### Point defects in crystals that contain platinum: density of states near the Fermi level and substitution energy

For 9 point defects in crystals that contain platinum, the density of states near the Fermi level and substitution energy were computed at the r2SCAN level with VASP 6.6.1. The table gives the results.

| crystal | crystal structure | defect | DOS within 0.4 eV of the Fermi level (states/eV per atom) | substitution energy (eV) |
|---|---|---|---|---|
| Pt3Ru2 | R-3m | Au-doped, cell of 35 atoms | 1.00 | 0.3 |
| PtMo3 | Pm-3n | W-doped, cell of 32 atoms | 0.97 | 0.2 |
| TiPt3 | Cu3Au type | Al-doped, cell of 32 atoms | 0.83 | 0.2 |
| Ti3PtSi4 | Pm | Mo-doped, cell of 32 atoms | 0.55 | 1.0 |
| ThLaPt4Si4 | Cmmm | Ga-doped, cell of 30 atoms | 0.47 | 0.1 |
| CuPt | R-3m | Ag-doped, cell of 32 atoms | 0.46 | 0.8 |
| CoPtO2 | R-3m | Cl-doped, cell of 28 atoms | 0.40 | 4.1 |
| Pt2Si3 | P6_3/mmc | Au-doped, cell of 40 atoms | 0.26 | 1.9 |
| AlCuPt2 | P4/mmm | Si-doped, cell of 32 atoms | 0.21 | 1.3 |

- At the top of the substitution energy range stands Cl-doped CoPtO2 with 4.1 eV. At the bottom stands Ga-doped ThLaPt4Si4 with 0.1 eV.
- As the density of states near the Fermi level grows, the substitution energy tends to fall, though not in every case.
- Au-doped Pt3Ru2 and Ga-doped ThLaPt4Si4 go against this tendency. Au-doped Pt3Ru2 has the higher density of states near the Fermi level (1.00 states/eV per atom against 0.47 states/eV per atom), yet its substitution energy, 0.3 eV, is higher than that of Ga-doped ThLaPt4Si4, 0.1 eV.
- The comparison of Cl-doped CoPtO2 with Si-doped AlCuPt2 gives one more exception. With 0.40 states/eV per atom, the density of states near the Fermi level of Cl-doped CoPtO2 is higher than the 0.21 states/eV per atom of Si-doped AlCuPt2, but the substitution energy of Cl-doped CoPtO2 is higher, 4.1 eV against 1.3 eV.

Each defect is neutral, and its energy assumes atoms are exchanged with the pure elements.